### Point defects in crystals that contain phosphorus and their maximum shift of a host atom, defect formation energy and outward shift of the neighbours

Each row is one of 9 point defects in crystals that contain phosphorus, and the columns give its maximum shift of a host atom, defect formation energy and outward shift of the neighbours as calculated with LDA using CP2K.

| crystal | crystal structure | defect | max. shift of a host atom (Å) | defect formation energy (eV) | mean outward shift of neighbours (Å) |
|---|---|---|---|---|---|
| Al4As3P | R3m | P-on-As antisite (site 1 of 3), cell of 32 atoms | 0.07 | −0.25 | −0.05 |
| Al2In3As4P | R3m | P-on-As antisite (next to 1 Al and 3 In), cell of 30 atoms | 0.07 | −0.16 | −0.06 |
| Ga2In2AsP3 | R3m | In-on-Ga antisite (next to 1 As and 3 P), cell of 32 atoms | 0.16 | 0.23 | 0.12 |
| AsP | – | P vacancy (site 2 of 3), sheet, cell of 35 atoms | 1.64 | 0.96 | −0.49 |
| AlIn4As4P | Cm | In vacancy (site 1 of 4), cell of 29 atoms | 0.50 | 3.46 | −0.41 |
| In6As5P | P3m1 | In vacancy (site 1 of 6), cell of 35 atoms | 0.58 | 3.94 | −0.25 |
| Al2AsP | P-4m2 | Al-on-As antisite, cell of 32 atoms | 0.17 | 3.96 | 0.08 |
| Ga2AsP | P-4m2 | Ga vacancy (next to 4 P), cell of 31 atoms | 0.17 | 3.99 | −0.16 |
| GaP | zinc blende | Ga vacancy, cell of 31 atoms | 0.16 | 4.41 | −0.16 |

Crystals with a larger outward shift of the neighbours mostly have a smaller maximum shift of a host atom. One pair that goes against it is the In-on-Ga antisite in Ga2In2AsP3 (outward shift of the neighbours 0.12 Å, maximum shift of a host atom 0.16 Å) and the P-on-As antisite in Al4As3P (outward shift of the neighbours −0.05 Å, maximum shift of a host atom 0.07 Å). The In-on-Ga antisite in Ga2In2AsP3 has the larger outward shift of the neighbours, yet its maximum shift of a host atom is larger. All defects here are neutral. Their energies assume that atoms are exchanged with the pure elements.